The table collects PBEsol results from VASP 6.6.1 for the minimum direct gaps of 20 crystals of three elements. The structures come from a prior relaxation with r2SCAN. The calculations do not produce the mean atomic mass, which follows from the chemical formula.

```
crystal    structure  minimum direct gap (eV)  mean atomic mass (u)
LiAuTe4         P2/c                    0.671                   119
Cd4Te3Se          Cm                    0.354                   114
CuSbSe2         Pnma                    0.558                    86
Ag4WO4        I4/mmm                    0.944                    75
Al3Ga4As7         Cm                    1.004                    63
CsGeCl3          R3m                    1.899                    62
HfTiS4            Pc                    0.589                    59
BaZrO3        I4/mcm                    3.141                    55
Ga5InP6           Cm                    1.212                    54
Zr3HfO8       I4/mmm                    3.342                    48
LiTaO3           R3c                    3.831                    47
GaInO3          R-3c                    1.508                    47
Al2B3As5          C2                    1.519                    46
Sc2InN3         Immm                    1.593                    41
SiGeO4          Cmmm                    3.223                    27
Li2SnF6        P-31m                    5.383                    27
CaTiO3          Cmcm                    2.090                    27
InP3O9            Cc                    4.681                    27
NiCO3           R-3c                    1.498                    24
AlPO4         P3_121                    5.863                    20
```

The largest minimum direct gap belongs to AlPO4, with 5.863 eV. At the other end, the minimum direct gap of Cd4Te3Se is smallest, with 0.354 eV. The minimum direct gap and the mean atomic mass run in opposite directions, with a larger minimum direct gap generally going with a lower mean atomic mass. The tendency does not hold for Zr3HfO8 and NiCO3. With a minimum direct gap of 3.342 eV, Zr3HfO8 exceeds NiCO3 (1.498 eV) in this respect, but its mean atomic mass of 48 u is higher than that of NiCO3, which is 24 u.